# Computed density of states near the Fermi level and mean nearest-neighbour distance for a set of films that contain iridium

The table below collects the density of states near the Fermi level and mean nearest-neighbour distance for 15 films that contain iridium. Every value comes from an r2SCAN calculation carried out in VASP.

| crystal | crystal structure | film | DOS within 0.2 eV of the Fermi level (states/eV per atom) | mean nearest-neighbour distance (Å) |
|---|---|---|---|---|
| Ir3W(0001) | P6_3/mmc | 4.4 Å | 1.13 | 2.562 |
| IrRu(11-20) | R-3m | 5.4 Å | 1.12 | 2.544 |
| CdIr4(10-11) | R-3m | 9.5 Å | 1.08 | 2.651 |
| Zr2Ir(101) | I4/mcm | 8.5 Å | 0.97 | 2.664 |
| IrMo(001) | Pmma | 14.4 Å | 0.82 | 2.702 |
| PtIrGe2(100) | Pmn2_1 | 3.7 Å | 0.65 | 2.466 |
| IrGe(010) | Pnma | 3.6 Å | 0.62 | 2.420 |
| PdIrGe(100) | P4/nmm | 9.6 Å | 0.60 | 2.440 |
| Al2RhIr(110) | P4/mmm | 4.2 Å | 0.60 | 2.552 |
| NbIrSi(001) | Pnma | 14.5 Å | 0.57 | 2.484 |
| Al4CoIr2(0001) | R-3m | 6.6 Å | 0.53 | 2.470 |
| Ba2IrO4(001) | I4/mmm | 19.8 Å | 0.52 | 2.226 |
| NiIrSi4(11-20) | R-3m | 5.9 Å | 0.44 | 2.319 |
| IrSi2(111) | fluorite | 13.1 Å | 0.43 | 2.428 |
| PdIrGe2(010) | Pmc2_1 | 6.2 Å | 0.29 | 2.449 |

In general, the mean nearest-neighbour distance follows the density of states near the Fermi level: where the density of states near the Fermi level is higher, the mean nearest-neighbour distance is usually larger too. One departure from this trend is IrGe(010): its density of states near the Fermi level of 0.62 states/eV per atom is higher than that of Al4CoIr2(0001) (0.53 states/eV per atom), yet its mean nearest-neighbour distance, 2.420 Å, is smaller than the 2.470 Å of Al4CoIr2(0001). The same kind of departure appears when Ir3W(0001) is compared with IrMo(001). The density of states near the Fermi level of Ir3W(0001) is higher, at 1.13 states/eV per atom versus 0.82 states/eV per atom, while its mean nearest-neighbour distance is smaller, at 2.562 Å versus 2.702 Å. The 3 crystals that contain silicon have a mean density of states near the Fermi level of 0.48 states/eV per atom, compared with 0.74 states/eV per atom for the rest.